# Point defects in crystals that contain silicon: maximum gap near the Fermi level, change in volume per atom and distance to the site's neighbours

The table covers 7 point defects in crystals that contain silicon. Its columns give the maximum gap near the Fermi level, change in volume per atom and distance to the site's neighbours, as calculated with PBEsol in the unnamed plane-wave code.

| crystal | crystal structure | defect | max. gap near the Fermi level (eV) | change in volume (%) | mean distance to neighbours (Å) |
|---|---|---|---|---|---|
| Si | diamond | Ru-doped, cell of 54 atoms | 0.3 | −0.28 | 2.31 |
| SiC | zinc blende | Mg-doped, cell of 54 atoms | 0.7 | 1.27 | 2.10 |
| Zr3SiGe2N8 | Imm2 | Nb-doped, cell of 28 atoms | 0.9 | −0.84 | 2.13 |
| ZnSiP2 | I-42d | Ge-doped, cell of 32 atoms | 1.2 | 0.64 | 2.32 |
| Zn2SiO4 | I-42d | In-doped, cell of 42 atoms | 2.3 | 2.34 | 2.12 |
| MgSiO3 | R-3 | Sb-doped, cell of 40 atoms | 2.9 | 4.40 | 2.09 |
| SiO2 | C2/c | Yb-doped, cell of 36 atoms | 4.8 | 8.53 | 2.04 |

Most crystals with a larger change in volume per atom show a smaller distance to the site's neighbours. Ge-doped ZnSiP2 and Nb-doped Zr3SiGe2N8 are an exception. Ge-doped ZnSiP2 has the larger change in volume per atom (0.64 % against −0.84 %). Yet its distance to the site's neighbours is larger, at 2.32 Å against 2.13 Å. The table holds 3 crystals that contain oxygen. The mean distance to the site's neighbours is 2.08 Å for these and 2.21 Å for the rest.